Here we have 15 point defects in crystals that contain tellurium, and for each one the table lists the distance to the site's neighbours, change in volume per atom and substitution energy, which we calculated with PBEsol in the unnamed plane-wave code.

```
crystal,crystal structure,defect,mean distance to neighbours (Å),change in volume (%),substitution energy (eV)
MnTe,Cmcm,"S-doped, cell of 32 atoms",2.424,-1.236,-0.76
MgZn5Te3S3,Pm,"Li-doped, cell of 24 atoms",2.532,-0.924,-0.28
Cu2HgSiTe4,I-42m,"Ge-doped, cell of 40 atoms",2.647,0.767,0.00
GaInAg2Te4,I-4,"Ti-doped, cell of 40 atoms",2.645,0.487,0.06
MgCu2GeTe4,I-42m,"Pd-doped, cell of 32 atoms",2.597,0.521,0.15
In2SnTe,I-42d,"Zn-doped, cell of 32 atoms",2.662,-1.678,0.44
HgTe,zinc blende,"Mn-doped, cell of 32 atoms",2.674,-1.074,0.46
GaTe,rock salt,"P-doped, cell of 32 atoms",2.618,-2.222,0.53
Zn4Hg2Te3Se3,P3m1,"I-doped, cell of 36 atoms",3.016,2.064,0.54
Mg2InAgTe4,I-42m,"Cd-doped, cell of 40 atoms",2.800,-0.217,0.72
PbTe,rock salt,"Zn-doped, cell of 32 atoms",3.145,-0.051,0.73
Zn3Cd3TeSe5,P3m1,"I-doped, cell of 36 atoms",2.929,3.061,1.05
Zn5Te4Se,R3m,"Au-doped, cell of 40 atoms",2.672,0.176,1.24
Bi2TeO2,I4/mmm,"As-doped, cell of 25 atoms",3.691,-0.812,1.52
CdHgTeS,R3m,"Bi-doped, cell of 28 atoms",2.796,0.320,1.60
```

There's a tendency here. Where the substitution energy is higher, the distance to the site's neighbours is usually larger as well. If you compare Au-doped Zn5Te4Se with I-doped Zn4Hg2Te3Se3, it goes against the trend. Au-doped Zn5Te4Se has the higher substitution energy (1.24 eV against 0.54 eV), and still its distance to the site's neighbours (2.672 Å) is smaller than that of I-doped Zn4Hg2Te3Se3 (3.016 Å). There is another exception in Bi-doped CdHgTeS and Zn-doped PbTe. Of the two, Bi-doped CdHgTeS has the higher substitution energy, 1.60 eV against 0.73 eV, yet its distance to the site's neighbours is smaller than that of Zn-doped PbTe: 2.796 Å compared with 3.145 Å.

Here every defect is neutral, and the pure elements serve as the source and sink for the exchanged atoms.